Crystals that contain oxygen: calculated mean nearest-neighbour distance and formation energy

The table lists the mean nearest-neighbour distance and formation energy of 20 crystals that contain oxygen. We calculate all values with SevenNet-0 in SevenNet.

```
crystal                    mean nearest-neighbour distance (Å)  formation energy (eV/atom)
ZnSn4O5 (R-3m)                                          2.4371                     -0.8881
CsTiSeO (Pmm2)                                          2.3466                     -1.6552
Y7InO12 (Pm)                                            2.2473                     -3.2476
ScInO3 (cubic perovskite)                               2.2086                     -1.8167
NaNbO2 (P-3m1)                                          2.2070                     -1.6803
Ru2Pb3O7 (I4/mmm)                                       2.1615                     -0.9688
Mg2ZnCd3O6 (P2/m)                                       2.1276                     -1.5576
LaTiAlSnO6 (F-43m)                                      2.0811                     -2.7762
ScZnGaO4 (Imma)                                         2.0335                     -2.3450
CsLaSi2O6 (P4/mmm)                                      2.0303                     -2.3270
MgPtO2 (R-3m)                                           1.9716                     -1.4117
Sc2AlGaO6 (P-6m2)                                       1.9541                     -3.0182
LuMgScO4 (I4mm)                                         1.9377                     -2.9702
Mg2ScNbO6 (Pmm2)                                        1.9344                     -2.6254
ScAlO3 (Imma)                                           1.9343                     -3.2345
AlGaO3 (R-3)                                            1.8992                     -2.4475
ZrTi3O8 (Pm)                                            1.8762                     -3.1089
ZrTiSiSnO8 (I-4m2)                                      1.8488                     -2.4848
GeSnO4 (P-6m2)                                          1.7823                     -1.4052
NaH6SeO6F (R3)                                          1.1901                     -1.1317
```

The table spans formation energy values between -3.2476 eV/atom, for Y7InO12, and -0.8881 eV/atom, for ZnSn4O5. The mean nearest-neighbour distance and the formation energy show no clear relation in this table. MgPtO2 and LuMgScO4 have nearly the same mean nearest-neighbour distance (1.9716 Å and 1.9377 Å) but clearly different formation energy (-1.4117 eV/atom and -2.9702 eV/atom). Averaged over the 4 crystals that contain aluminium, the formation energy is -2.8691 eV/atom. The other crystals give a mean of -1.9765 eV/atom.